Calculations with PBE in GPAW give the defect formation energy, density of states near the Fermi level and maximum atomic spin moment of 7 point defects in crystals that contain vanadium. The table collects the results.

| crystal | crystal structure | defect | defect formation energy (eV) | DOS within 0.4 eV of the Fermi level (states/eV per atom) | max. spin moment of an atom (μB) |
|---|---|---|---|---|---|
| VGe3 | Pm-3n | V vacancy, cell of 31 atoms | 0.77 | 0.667 | 1.6 |
| VMnB4 | Pmmm | Mn vacancy, cell of 23 atoms | 1.03 | 0.408 | 2.0 |
| TaVRe2O8 | Cmmm | Re vacancy, cell of 23 atoms | 1.21 | 0.384 | 1.3 |
| V4GeS8 | F-43m | V vacancy, cell of 25 atoms | 2.90 | 0.365 | 1.1 |
| Ta3VO8 | Cmmm | Ta vacancy (site 2 of 2), cell of 23 atoms | 3.03 | 0.232 | 1.2 |
| ScV4N5 | P4/mmm | V vacancy, cell of 29 atoms | 3.17 | 0.494 | 0.4 |
| TaNbVN3 | P3m1 | N vacancy (next to 3 Nb and 3 V), cell of 23 atoms | 3.92 | 0.368 | 0.3 |

At the top of the range lies the Mn vacancy in VMnB4, with a maximum atomic spin moment of 2.0 μB. At the bottom lies the N vacancy in TaNbVN3, with 0.3 μB. On the whole, the defect formation energy is lower where the maximum atomic spin moment is larger. This is a tendency, not a law. The Mn vacancy in VMnB4 is an exception. Its maximum atomic spin moment is larger than that of the V vacancy in VGe3 (2.0 μB against 1.6 μB). Yet its defect formation energy, 1.03 eV, is higher than that of the V vacancy in VGe3, 0.77 eV. Each defect is neutral. Its energy is stated for atoms exchanged with the pure elements.